Table of volume per atom, formation energy and density of states near the Fermi level, crystals of space group I4/mmm

For 10 crystals of space group I4/mmm, the volume per atom, formation energy and density of states near the Fermi level were calculated with PBEsol in VASP. The values are given below. The column of mean atomic mass was obtained from the formula alone.

| crystal | mean atomic mass (u) | volume per atom (Å³) | formation energy (eV/atom) | DOS within 0.2 eV of the Fermi level (states/eV per atom) |
|---|---|---|---|---|
| Al4Ni | 33.32 | 14.45 | -0.266 | 0.346 |
| CaCu2P2 | 45.82 | 15.19 | -0.619 | 0.320 |
| Hf2TiMoN4 | 69.60 | 10.52 | -1.554 | 0.562 |
| BePd2 | 73.95 | 12.14 | -0.518 | 0.325 |
| KAu2BN2 | 78.64 | 14.98 | 0.371 | 0.352 |
| AlAg3 | 87.65 | 16.19 | -0.095 | 0.295 |
| CoNi2Sn6 | 98.73 | 19.53 | -0.214 | 0.405 |
| Pt4BC | 133.86 | 12.69 | 0.447 | 0.314 |
| Au3IBr2 | 146.27 | 23.44 | 0.081 | 0.405 |
| Hf2Hg | 185.86 | 20.94 | -0.200 | 0.792 |

A tendency is seen for the formation energy to be higher in crystals whose mean atomic mass is higher. An exception is Hf2Hg: its mean atomic mass is higher than that of KAu2BN2 (185.86 u against 78.64 u), yet its formation energy is lower (-0.200 eV/atom against 0.371 eV/atom). A further exception is found for Hf2TiMoN4 and Al4Ni: Hf2TiMoN4 has the higher mean atomic mass (69.60 u against 33.32 u), yet its formation energy is lower than that of Al4Ni (-1.554 eV/atom against -0.266 eV/atom). The formation energy of Pt4BC, 0.447 eV/atom, is the highest formation energy in the table. At the other end stands Hf2TiMoN4 with -1.554 eV/atom.